### Calculated density of states near the Fermi level, Fermi velocity and lattice parameter a of crystals with the zinc-blende structure

Using VASP 6.6.1 and revTPSS, we obtained the density of states near the Fermi level, Fermi velocity and lattice parameter a of 9 crystals with the zinc-blende structure, listed in the table that follows.

| crystal | DOS within 0.2 eV of the Fermi level (states/eV per atom) | mean Fermi velocity (×10⁵ m/s) | a (Å) |
|---|---|---|---|
| GePb | 0.178 | 8.24 | 6.37 |
| PtSi | 0.398 | 9.72 | 5.37 |
| PtGe | 0.420 | 9.61 | 5.56 |
| NdO | 0.530 | 0.70 | 5.48 |
| MoC | 0.594 | 3.83 | 4.67 |
| NbN | 0.708 | 3.60 | 4.78 |
| TaGe | 0.777 | 4.03 | 5.80 |
| CuSe | 0.794 | 5.36 | 5.43 |
| ZrTe | 1.582 | 2.46 | 6.46 |

Comparing the density of states near the Fermi level with the lattice parameter a, no clear trend emerges across these crystals. At the top end of the lattice parameter a values sits ZrTe with 6.46 Å. At the bottom end is MoC with 4.67 Å.